The workflow computed lattice parameters a for 7 crystals of space group I-42d. It used PBEsol+U as the method and VASP 6.6.1 as the program. The results are collected in the following table. The column for mean atomic mass does not come from the calculations. It is derived from the formula of each crystal.

```json
[
  {"crystal": "ZnSnAs2", "a (Å)": 5.820, "mean atomic mass (u)": 83.48},
  {"crystal": "GaCuSe2", "a (Å)": 5.587, "mean atomic mass (u)": 72.80},
  {"crystal": "AlAuS2", "a (Å)": 5.546, "mean atomic mass (u)": 72.02},
  {"crystal": "ZnSiAs2", "a (Å)": 5.572, "mean atomic mass (u)": 60.83},
  {"crystal": "Cd2GeO4", "a (Å)": 7.651, "mean atomic mass (u)": 51.64},
  {"crystal": "AlCuS2", "a (Å)": 5.274, "mean atomic mass (u)": 38.66},
  {"crystal": "Mg2GeO4", "a (Å)": 7.106, "mean atomic mass (u)": 26.46}
]
```

The mean atomic mass does not follow the lattice parameter a in any clear way here.